For 7 crystals that contain lithium, the effective electron mass and band gap were calculated with r2SCAN using VASP, and the results are collected in the table below. Before these calculations, all structures had been relaxed with PBE. Unlike the other columns, the mean atomic mass requires no calculation, as it is fixed by the formula.

```
crystal       structure  mean atomic mass (u)  electron mass (mₑ)  band gap (eV)
RbLiSO4            P6_3                    27               0.568           5.93
Li2TaNbO6           R-3                    38               0.648           3.20
Li3TaO4          Pmn2_1                    33               0.696           5.92
BaSrLi2B6S12         P1                    31               1.605           3.19
Na3LiC2O6            Cm                    16               0.657           4.42
Li4AgF5            R-3m                    23               1.708           2.63
Li3TaTe4O12          P1                    45               1.429           3.41
```

The largest band gap in the table belongs to RbLiSO4, at 5.93 eV, and the smallest to Li4AgF5, at 2.63 eV. Crystals with a larger band gap generally have a smaller effective electron mass, although the trend is not without exceptions. Compare Li3TaO4 with Li2TaNbO6: the former has the larger band gap, at 5.92 eV against 3.20 eV, but its effective electron mass of 0.696 mₑ is larger than the 0.648 mₑ of Li2TaNbO6.